**Computed values of band gaps across crystals of space group C2**

Calculations with AM05 in Quantum ESPRESSO 7.5 were carried out for 10 crystals of space group C2. The table gives the resulting band gaps. Prior to these calculations, all structures were relaxed with r2SCAN. Unlike the other columns, the mean atomic mass is derived from the formula alone and was not calculated.

\begin{tabular}{lrr}
\hline
crystal & band gap (eV) & mean atomic mass (u) \\
\hline
AlIn3Sb2As2 & 0.0 & 96 \\
HfNbN2 & 0.0 & 75 \\
In2Ag2SeS3 & 0.2 & 78 \\
AlIn3As2P2 & 0.6 & 73 \\
Zr2TeS3 & 1.3 & 68 \\
In2Au2SeS3 & 1.3 & 100 \\
Sn2TeS3 & 1.5 & 77 \\
Li2In2SeS3 & 2.0 & 52 \\
La2TaNbO8 & 3.7 & 57 \\
SiGeO4 & 4.6 & 27 \\
\hline
\end{tabular}

The mean band gap is 0.8 eV for the 5 crystals that contain indium and 2.2 eV for all other crystals in the table. Crystals with a larger band gap tend to have a lower mean atomic mass, although the relation is not strict. Not every pair follows the trend, however. In2Au2SeS3 has a larger band gap than HfNbN2, with 1.3 eV compared with 0.0 eV, but its mean atomic mass of 100 u is higher than the 75 u of HfNbN2.